### Change in volume per atom, distance to the site's neighbours, gap between filled and empty levels and maximum atomic spin moment of cadmium-doped crystals

We calculated the change in volume per atom, distance to the site's neighbours, gap between filled and empty levels and maximum atomic spin moment of 6 cadmium-doped crystals. The method was r2SCAN, and the runs were done in the unnamed plane-wave code.

| crystal | crystal structure | defect | change in volume (%) | mean distance to neighbours (Å) | gap between filled and empty levels (eV) | max. spin moment of an atom (μB) |
|---|---|---|---|---|---|---|
| ScVO4 | I4_1/a | Cd-doped, cell of 24 atoms | 11.73 | 2.3079 | 1.52 | 0.72 |
| In2Si2O7 | Fd-3m | Cd-doped, cell of 44 atoms | 0.56 | 2.1184 | 0.00 | 0.10 |
| ScN | zinc blende | Cd-doped, cell of 32 atoms | 0.77 | 2.2664 | 0.00 | 0.14 |
| Li2O | antifluorite | Cd-doped, cell of 48 atoms | 5.96 | 2.2898 | 0.59 | 0.13 |
| SrAl4O7 | C2/c | Cd-doped, cell of 48 atoms | 2.37 | 2.1480 | 0.70 | 0.53 |
| Si3N4 | P6_3/m | Cd-doped, cell of 42 atoms | 3.63 | 2.0756 | 0.00 | 0.51 |

Now compare the change in volume per atom with the gap between filled and empty levels. Crystals whose change in volume per atom is larger mostly have a larger gap between filled and empty levels too. This is a tendency, not a strict rule. Not every pair follows this. For Cd-doped Li2O, the change in volume per atom is 5.96 %, above the 2.37 % of Cd-doped SrAl4O7. But the gap between filled and empty levels of Cd-doped Li2O is 0.59 eV, which is smaller than the 0.70 eV of Cd-doped SrAl4O7.